# Crystals that contain oxygen: refractive index and band gap

The table below lists the refractive index and band gap of 9 crystals that contain oxygen, all calculated with r2SCAN+D3(BJ) in the unnamed code. We did not relax the structures with the same method. They had been relaxed with r2SCAN before these calculations.

```
crystal    structure  long-wavelength refractive index  band gap (eV)
Al2O3           R-3c                             1.749           7.14
ScZnGaO4         R3m                             2.010           2.94
Cs2BiSbO4         C2                             1.876           2.66
ZnAlGaO4         R3m                             1.902           2.52
SrTiO3        I4/mcm                             2.377           2.31
K2BiSbO4          C2                             1.942           2.09
InGaZnO4         R3m                             2.020           1.77
Na2BiSbO4         C2                             2.107           1.53
Ag2BiSbO4         C2                             2.366           1.35
```

Crystals with a larger band gap tend to have a lower refractive index, though this is not a strict rule. An example that breaks the trend is ScZnGaO4, which has a larger band gap than ZnAlGaO4 (2.94 eV and 2.52 eV) but a refractive index that is higher (2.010 and 1.902).